The table lists mean nearest-neighbour distance and degree of spin polarisation near the Fermi level for 11 crystals that contain cobalt. I calculated every value with PBE, running Quantum ESPRESSO.

\begin{tabular}{lrrr}
\hline
crystal & structure & mean nearest-neighbour distance (Å) & degree of spin polarisation (\%) \\
\hline
Co3Se4 & C2/m & 2.380 & 10.5 \\
CoPd & P4/mmm & 2.659 & 78.2 \\
CoPt & CsCl type & 2.607 & 88.4 \\
Fe2CoNi & P4mm & 2.470 & 61.7 \\
CoNi2Pd & Cmmm & 2.576 & 77.7 \\
CoCu & NiAs type & 2.495 & 66.1 \\
Co4N & P-43m & 1.765 & 35.2 \\
Al2CoCu & R3m & 2.505 & 50.0 \\
Co6SiGe & P4/mmm & 2.471 & 79.3 \\
AlCoNi2 & R3m & 2.468 & 53.6 \\
FeCo2Ni2 & I4/mmm & 2.470 & 70.4 \\
\hline
\end{tabular}

Broadly speaking, a crystal with a higher degree of spin polarisation near the Fermi level also has a larger mean nearest-neighbour distance, but the pattern is not strict. FeCo2Ni2 doesn't follow this. Its degree of spin polarisation near the Fermi level is higher than that of Al2CoCu (70.4 % against 50.0 %), yet its mean nearest-neighbour distance, 2.470 Å, is smaller than the 2.505 Å of Al2CoCu. Of all the crystals here, CoPd has the largest mean nearest-neighbour distance (2.659 Å) and Co4N the smallest (1.765 Å).